### Volume per atom and shear modulus for crystals that contain rhodium

Included here are 12 crystals that contain rhodium, each with its volume per atom and shear modulus. The calculations were carried out in VASP at the PBEsol level. Calculations of this kind cannot tell whether every crystal listed here can be made. Some are known only as theoretical structures.

| crystal | volume per atom (Å³) | shear modulus (GPa) |
|---|---|---|
| YGaRh3 (cubic perovskite) | 18.34 | 33.24 |
| YAlRh3 (cubic perovskite) | 17.65 | 38.97 |
| Sc3AuRh2 (P-3m1) | 17.15 | 40.65 |
| Sc2Al5Rh (I4/mmm) | 16.30 | 73.56 |
| TaRhWMo (F-43m) | 15.54 | 83.07 |
| RhS2 (Pa-3) | 15.14 | 58.67 |
| Nb3V3CoRh (R3) | 14.46 | 94.39 |
| GaRh (P2_13) | 13.87 | 74.91 |
| Ga2RhRu (Heusler) | 13.35 | 105.85 |
| V3Rh (Pm-3n) | 13.14 | 113.63 |
| MnCoRhGe (F-43m) | 12.50 | 79.90 |
| RhIrO4 (Cmmm) | 10.44 | 102.38 |

Sorting the table by volume per atom shows that the shear modulus is mostly lower where the volume per atom is larger, though not in every case. TaRhWMo and GaRh go against this tendency. The volume per atom of TaRhWMo is larger (15.54 Å³ compared with 13.87 Å³), but its shear modulus, at 83.07 GPa, is higher than the 74.91 GPa of GaRh. Nb3V3CoRh is a further exception: its volume per atom of 14.46 Å³ is larger than the 12.50 Å³ of MnCoRhGe, yet its shear modulus of 94.39 GPa is higher than that of MnCoRhGe (79.90 GPa). The values of shear modulus span from 33.24 GPa (YGaRh3) up to 113.63 GPa (V3Rh).